# Refractive index at 589 nm, refractive index at 193 nm and onset of strong absorption across crystals that contain oxygen

Below are calculated refractive index at 589 nm, refractive index at 193 nm and onset of strong absorption for 10 crystals that contain oxygen. Method: r2SCAN (shifted to the DD-RSH-CAM gap), program: VASP.

| crystal | structure | refractive index at 589 nm | refractive index at 193 nm | onset of absorption above 10 per μm (eV) |
|---|---|---|---|---|
| NaO | P4_2/mnm | 1.38 | 1.5 | 7.5 |
| SiO2 | P3_221 | 1.43 | 1.5 | 12.4 |
| LiO | P4_2/mnm | 1.44 | 1.5 | 9.5 |
| BeO | P4_2/mnm | 1.57 | 1.6 | 11.9 |
| BaHfP2O8 | P-3m1 | 1.57 | 1.7 | 9.2 |
| BaHfAs2O8 | P-3m1 | 1.63 | 1.8 | 9.0 |
| BaHfSb2O8 | P-3m1 | 1.68 | 2.0 | 6.9 |
| Ca2GeO4 | I4/mmm | 1.77 | 2.0 | 7.8 |
| Zr3HfO8 | I-42m | 2.08 | 2.5 | 7.0 |
| TeO2 | P4_12_12 | 2.18 | 2.6 | 5.1 |

On the whole, refractive index at 589 nm goes up with refractive index at 193 nm: where the refractive index at 193 nm is higher, the refractive index at 589 nm tends to be higher too. One caveat: these calculations say nothing about whether every crystal here can be made, and some are known only on paper.